# Computed minimum direct gaps for crystals that contain gallium

Calculations with PBE, carried out in ABINIT, provide the minimum direct gaps of the 10 crystals that contain gallium listed below. Structural relaxation was carried out in advance with PBEsol, not with the method used for the values reported here. The mean atomic mass is not a calculated result. It follows directly from the chemical formula.

```
crystal     structure  mean atomic mass (u)  minimum direct gap (eV)
AlGaIn2S6       P-6m2                  51.9                      0.4
GaAs         wurtzite                  72.3                      0.5
GaInP2           P3m1                  61.6                      0.7
Y2GaAsN4           Pm                  47.3                      0.9
YSc2GaN4         C2/m                  38.1                      1.2
Y2ScGaN4          R3m                  43.6                      1.4
AlGa2N3        P6_3mc                  34.7                      2.6
GaAlN2           P3m1                  31.2                      2.9
Cs2LiGaCl6       R-3m                  55.5                      3.1
GaPO4             I-4                  27.4                      5.1
```

At 5.1 eV, the minimum direct gap of GaPO4 is the largest in this set. That of AlGaIn2S6, at 0.4 eV, is the smallest. As a rule, though not without exceptions, the crystals with the larger minimum direct gap are those with the lower mean atomic mass. The tendency is not followed by Cs2LiGaCl6 and YSc2GaN4. Here Cs2LiGaCl6 has the larger minimum direct gap, 3.1 eV compared with 1.2 eV, while its mean atomic mass of 55.5 u is higher than the value of 38.1 u for YSc2GaN4.